**Table of mean nearest-neighbour distance, density of states near the Fermi level and density for crystals that contain bismuth**

For 12 crystals that contain bismuth, the mean nearest-neighbour distance, density of states near the Fermi level and density were calculated with PBEsol in VASP 6.6.1. The results follow.

```
crystal             mean nearest-neighbour distance (Å)  DOS within 0.2 eV of the Fermi level (states/eV per atom)  density (g/cm³)
La2MgBiO6 (R-3)                                   2.148                                                       0.44            7.194
Ba2VBiN4 (P4mm)                                   2.203                                                       0.16            6.958
Ba2BiSbO6 (P4/mmm)                                2.282                                                       0.15            7.362
Al2Ni6BiSb (Pmm2)                                 2.385                                                       0.54            8.434
ZnPd6BBi (P-6)                                    2.424                                                       0.45           11.628
Nb6AlBi (Pm-3)                                    2.615                                                       1.28            9.205
CaZn2BiSb (Pmmm)                                  2.704                                                       0.40            5.923
Hf6CoBi2 (P-62m)                                  2.799                                                       0.62           13.773
NaZnBi (P4/nmm)                                   2.985                                                       0.16            6.478
Sn5Bi3 (R3m)                                      3.112                                                       0.50            8.561
MgBi2 (Cmcm)                                      3.129                                                       0.53            8.945
BiTe3 (R3m)                                       3.157                                                       0.69            7.803
```

The density and the density of states near the Fermi level broadly increase together across the table. Compare ZnPd6BBi and BiTe3. The density is higher for ZnPd6BBi (11.628 g/cm³) than for BiTe3 (7.803 g/cm³), while the density of states near the Fermi level is lower for ZnPd6BBi (0.45 states/eV per atom) than for BiTe3 (0.69 states/eV per atom). No crystal in the table exceeds the density of states near the Fermi level of Nb6AlBi, which is 1.28 states/eV per atom. None falls below that of Ba2BiSbO6, which is 0.15 states/eV per atom.